Lattice parameter c, electronic permittivity and density for a set of crystals of space group P2_1/m

For 9 crystals of space group P2_1/m, the table gives lattice parameter c, electronic permittivity and density as calculated with r2SCAN in the unnamed code.

```
crystal   c (Å)  electronic relative permittivity  density (g/cm³)
Sc2Si2O7   7.05                               3.5            3.477
Lu2Si2O7   7.26                               3.2            6.364
NaHO       5.75                               2.2            2.114
La2Si2O7   7.61                               3.1            4.545
Ge2SiN4    7.90                               4.5            4.666
Y2Si2O7    7.34                               3.1            4.064
Ge2SnN4    8.34                               5.2            5.537
SiSn2N4    8.45                               5.1            5.296
CsAsH2O4   7.91                               2.5            3.654
```

The electronic permittivity ranges from 2.2 for NaHO to 5.2 for Ge2SnN4. As a rule, where the electronic permittivity is higher, the density is higher too. Exceptions exist. For Sc2Si2O7, the electronic permittivity is 3.5 and the density 3.477 g/cm³, for La2Si2O7 they are 3.1 and 4.545 g/cm³, so the electronic permittivity of Sc2Si2O7 is higher while its density is lower. Ge2SiN4 is a further exception: its electronic permittivity is higher than that of Lu2Si2O7 (4.5 against 3.2), yet its density is lower (4.666 g/cm³ against 6.364 g/cm³). The 6 crystals that contain oxygen have a mean electronic permittivity of 2.9, the others one of 4.9.